Computed density and volume per atom of crystals of space group Fm-3m

The table lists the density and volume per atom of 13 crystals of space group Fm-3m, calculated with SCAN in GPAW.

```
crystal     density (g/cm³)  volume per atom (Å³)
Li3Sb                  3.38                  17.5
Li3In                  3.11                  18.1
NaLi3                  0.72                  25.1
LaH3                   5.46                  10.8
BaCaZr2O6              5.30                  14.3
Na3YF6                 2.85                  15.8
Tl2SiF6                6.04                  16.8
Ba3Sb                  5.33                  41.6
Li3Bi                  5.06                  18.9
Cs3Bi                  4.98                  50.7
Mg2FeH6                2.87                   7.1
Cs2NaBiBr6             4.36                  37.2
KLi3                   0.75                  33.1
```

The density is highest for Tl2SiF6 (6.04 g/cm³) and lowest for NaLi3 (0.72 g/cm³). Sorting by volume per atom gives no clear order in the density.

Density equals mean atomic mass over volume per atom. The factor 1.6605 converts u/Å³ to g/cm³. The 5 crystals that contain lithium have a mean density of 2.60 g/cm³, the others one of 4.65 g/cm³.